Table of formation energy, volume per atom and density for crystals that contain zinc

The table lists the formation energy, volume per atom and density of 11 crystals that contain zinc, calculated with PET-MAD-S 1.6 in UPET 0.3.1. No calculation is required for the mean atomic mass, which is fixed by the formula.

| crystal | formation energy (eV/atom) | volume per atom (Å³) | mean atomic mass (u) | density (g/cm³) |
|---|---|---|---|---|
| ZnBe2H6 (C222) | 0.0141 | 10.273 | 10 | 1.6 |
| ZnGe2H6 (I4/mmm) | 0.6276 | 9.385 | 24 | 4.3 |
| ZnGa2S4 (Aem2) | -0.9123 | 20.996 | 48 | 3.8 |
| Zn4CdS5 (R3m) | -0.9657 | 20.661 | 53 | 4.3 |
| ZnCdSeS (Pmm2) | -0.8504 | 23.916 | 72 | 5.0 |
| Zn3Cd5Se4S4 (Cm) | -0.8129 | 24.733 | 75 | 5.0 |
| ZnSn3Se2S2 (I4/mmm) | -0.4020 | 24.014 | 80 | 5.6 |
| Zn5CdTe5Se (P3m1) | -0.6047 | 28.584 | 96 | 5.6 |
| Zn4Bi2S (P4/mmm) | 0.1767 | 24.487 | 102 | 6.9 |
| Zn3Hg2Te4Se (Imm2) | -0.4562 | 29.985 | 119 | 6.6 |
| ZnHg2PbTe2S2 (P3m1) | -0.3280 | 30.662 | 124 | 6.7 |

The volume per atom ranges from 9.385 Å³ for ZnGe2H6 to 30.662 Å³ for ZnHg2PbTe2S2. The volume per atom and the mean atomic mass largely increase together: the higher the mean atomic mass, the larger the volume per atom in most cases. One deviation is found for ZnGe2H6 and ZnBe2H6. The mean atomic mass is 24 u for ZnGe2H6 and 10 u for ZnBe2H6, while the volume per atom is 9.385 Å³ and 10.273 Å³, so the volume per atom of ZnGe2H6 is smaller despite its higher mean atomic mass.